**A table of minimum direct gap, density and volume per atom for crystals of space group Pnma**

The minimum direct gap, density and volume per atom of 10 crystals of space group Pnma were calculated with PBE+D3 in CP2K 2026.2, and the results are collected in the following table. The mean atomic mass is fixed by the formula, so it is not among the calculated results.

| crystal | minimum direct gap (eV) | density (g/cm³) | volume per atom (Å³) | mean atomic mass (u) |
|---|---|---|---|---|
| Bi2Se3 | 0.913 | 7.49 | 29.0 | 131 |
| BiSBr | 1.951 | 6.32 | 28.1 | 107 |
| SbSeBr | 1.423 | 5.20 | 29.8 | 94 |
| In2Se3 | 0.811 | 5.09 | 30.4 | 93 |
| BiSCl | 1.835 | 5.78 | 26.5 | 92 |
| InSeBr | 1.119 | 4.80 | 31.5 | 91 |
| InBiO3 | 2.402 | 8.64 | 14.3 | 74 |
| Sb2S3 | 1.248 | 4.55 | 24.8 | 68 |
| SrCO3 | 4.465 | 3.67 | 13.4 | 30 |
| MgGeO3 | 2.537 | 5.01 | 9.6 | 29 |

Of all the crystals in the table, InSeBr has the largest volume per atom, 31.5 Å³, and MgGeO3 the smallest, 9.6 Å³. The minimum direct gap and the volume per atom tend to move in opposite directions: where the minimum direct gap is larger, the volume per atom is usually smaller.

A case that runs against it is BiSBr, whose minimum direct gap of 1.951 eV exceeds the 1.248 eV of Sb2S3, while its volume per atom of 28.1 Å³ is larger than the value for Sb2S3, 24.8 Å³. Averaging the volume per atom over the 3 crystals that contain oxygen gives 12.4 Å³, compared with 28.6 Å³ for the rest.